Computed transverse speed of sound and Poisson's ratio for a set of crystals of two elements

The following table contains calculated transverse speed of sound and Poisson's ratio for 9 crystals of two elements. All calculations used r2SCAN+rVV10 and were run in the unnamed code.

\begin{tabular}{lrrr}
\hline
crystal & structure & transverse speed of sound (km/s) & Poisson's ratio \\
\hline
TaSe2 & Pa-3 & 2.181 & 0.341 \\
TiCo & CsCl type & 3.687 & 0.266 \\
FeCo & CsCl type & 3.739 & 0.257 \\
PbTe & rock salt & 1.831 & 0.247 \\
RuSb2 & Pnnm & 3.179 & 0.219 \\
VTe2 & Pa-3 & 2.596 & 0.210 \\
RuAs2 & Pnnm & 3.830 & 0.209 \\
SiGe & wurtzite & 4.009 & 0.205 \\
RuP2 & Pnnm & 4.979 & 0.199 \\
\hline
\end{tabular}

The Poisson's ratio ranges from 0.199 for RuP2 to 0.341 for TaSe2. As a rule, though not in every case, the transverse speed of sound is lower for crystals whose Poisson's ratio is higher. FeCo and VTe2 depart from this trend: FeCo has the higher Poisson's ratio (0.257 against 0.210), yet its transverse speed of sound is higher (3.739 km/s against 2.596 km/s). Replacing one element by the one below it in the same group raises the Poisson's ratio at every step: RuP2 0.199, RuAs2 0.209, RuSb2 0.219. The mean Poisson's ratio is 0.209 for the 3 crystals that contain ruthenium and 0.254 for those that do not.